## Results for crystals of three elements: densities of states near the Fermi level

The table below covers 13 crystals of three elements. Its columns give the densities of states near the Fermi level. None of these values was measured. They come from PW91 calculations in FLEUR. The geometry of each crystal was relaxed earlier, using PBE+D3(BJ). Unlike the other columns, the mean atomic mass depends only on the formula.

| crystal | structure | mean atomic mass (u) | DOS within 0.2 eV of the Fermi level (states/eV per atom) |
|---|---|---|---|
| InAuSe2 | P3m1 | 117 | 0.193 |
| ZrSnSe4 | P2/m | 88 | 0.239 |
| Pt2TeSe3 | P3m1 | 126 | 0.309 |
| TiSnSe4 | C2/m | 80 | 0.347 |
| ReSnS4 | P-6m2 | 72 | 0.376 |
| CuSnO2 | P4mm | 54 | 0.419 |
| TaMoS4 | Pm | 68 | 0.445 |
| WPI | P-6m2 | 114 | 0.547 |
| ReWS4 | P-6m2 | 83 | 0.582 |
| WPCl | P-6m2 | 83 | 0.640 |
| Re2SeS3 | P3m1 | 91 | 0.768 |
| TaSeS | P-6m2 | 97 | 0.793 |
| ReSeS | P-6m2 | 99 | 0.844 |

In this table, the mean atomic mass and the density of states near the Fermi level show no clear relation. The 6 crystals that contain sulfur have a mean density of states near the Fermi level of 0.635 states/eV per atom. For the others the mean is 0.385 states/eV per atom.